## Calculated Poisson's ratio, longitudinal speed of sound, lattice parameter a and transverse speed of sound for crystals with the cubic perovskite structure that contain oxygen

Calculated values of the Poisson's ratio, longitudinal speed of sound, lattice parameter a and transverse speed of sound for 10 crystals with the cubic perovskite structure that contain oxygen are collected in the table. The calculations used r2SCAN in the unnamed code.

<table>
<tr><th>crystal</th><th>Poisson's ratio</th><th>longitudinal speed of sound (km/s)</th><th>a (Å)</th><th>transverse speed of sound (km/s)</th></tr>
<tr><td>TaAgO3</td><td>0.304</td><td>6.34</td><td>3.9577</td><td>3.36</td></tr>
<tr><td>LiTaO3</td><td>0.275</td><td>7.52</td><td>3.9299</td><td>4.19</td></tr>
<tr><td>NaTaO3</td><td>0.260</td><td>7.42</td><td>3.9444</td><td>4.23</td></tr>
<tr><td>KTaO3</td><td>0.234</td><td>7.46</td><td>3.9902</td><td>4.39</td></tr>
<tr><td>BaSnO3</td><td>0.234</td><td>6.42</td><td>4.1312</td><td>3.79</td></tr>
<tr><td>BaTiO3</td><td>0.230</td><td>7.47</td><td>3.9941</td><td>4.42</td></tr>
<tr><td>CaGeO3</td><td>0.229</td><td>8.69</td><td>3.7328</td><td>5.15</td></tr>
<tr><td>BaSiO3</td><td>0.226</td><td>7.73</td><td>3.7905</td><td>4.60</td></tr>
<tr><td>SrGeO3</td><td>0.214</td><td>7.73</td><td>3.8030</td><td>4.66</td></tr>
<tr><td>BaGeO3</td><td>0.209</td><td>6.84</td><td>3.9169</td><td>4.15</td></tr>
</table>

Looking at the lattice parameter a column, the largest value belongs to BaSnO3 (4.1312 Å) and the smallest to CaGeO3 (3.7328 Å). On the whole, the lattice parameter a is smaller where the longitudinal speed of sound is higher. BaTiO3 goes against this tendency. Its longitudinal speed of sound is higher than that of BaGeO3 (7.47 km/s against 6.84 km/s), yet its lattice parameter a, 3.9941 Å, is larger than the 3.9169 Å of BaGeO3.